## Density and mean nearest-neighbour distance in crystals of space group C2/m that contain selenium

Here we compare density and mean nearest-neighbour distance for 8 crystals of space group C2/m that contain selenium. The values come from calculations with MACE-MPA-0+D3(BJ), run in MACE. Mean atomic mass needs no calculation. The formula alone gives it.

```
crystal     density (g/cm³)  mean atomic mass (u)  mean nearest-neighbour distance (Å)
W2Se3S                  8.8                 106.1                                 2.48
WMoTeSe3                8.3                 107.4                                 2.56
ZrHf4Se10               7.4                 106.3                                 2.66
Hf3SnSe2S6              6.2                  83.7                                 2.57
InSbSe3                 6.2                  94.7                                 2.76
ZrSeS                   4.8                  67.4                                 2.59
Zr3Se2S4                4.5                  62.2                                 2.58
AlSe                    3.4                  53.0                                 2.45
```

No clear link between mean atomic mass and mean nearest-neighbour distance appears here. Compare the two ends. InSbSe3 shows the largest mean nearest-neighbour distance, 2.76 Å. AlSe shows the smallest mean nearest-neighbour distance, 2.45 Å.